Computed values of densities of states near the Fermi level for crystals of three elements

For 16 crystals of three elements, the densities of states near the Fermi level were obtained from SCAN calculations carried out with GPAW, and the results are collected in the following table. The underlying structures are those obtained from an earlier relaxation with PBE. The column for mean atomic mass follows from the formula of each crystal and does not depend on the calculations.

```
crystal,structure,DOS within 0.2 eV of the Fermi level (states/eV per atom),mean atomic mass (u)
InAuPd2,Heusler,0.373,131.16
Sc2PdPt,Heusler,0.566,97.85
AlBi3N4,P-43m,0.320,88.74
Cd3SeC,Pmmm,0.069,85.64
BaSrGa8,C2/m,0.242,78.27
Al2NiPt,Pmn2_1,0.335,76.93
ZrHfC2,P4/mmm,0.120,73.43
HfRu2N3,P-3m1,0.570,70.44
HfTiN2,P4/nmm,0.381,63.59
MnAl4Au,I422,0.361,59.97
Al3Co2Ag2,Cm,0.440,59.22
Co2SeC,Pmn2_1,0.646,52.21
ZrNbO4,P-4m2,0.650,41.35
NaAlGe,P4/nmm,0.129,40.87
ZnSiP2,P3m1,0.157,38.85
KTiS2,R-3m,0.323,37.77
```

At the upper end of the range of densities of states near the Fermi level stands ZrNbO4 with 0.650 states/eV per atom, and at the lower end Cd3SeC with 0.069 states/eV per atom. Within this set, the mean atomic mass does not follow the density of states near the Fermi level in any recognizable way. For AlBi3N4 the density of states near the Fermi level is 0.320 states/eV per atom and for KTiS2 it is 0.323 states/eV per atom, nearly the same value, but the mean atomic mass is 88.74 u for the former and 37.77 u for the latter.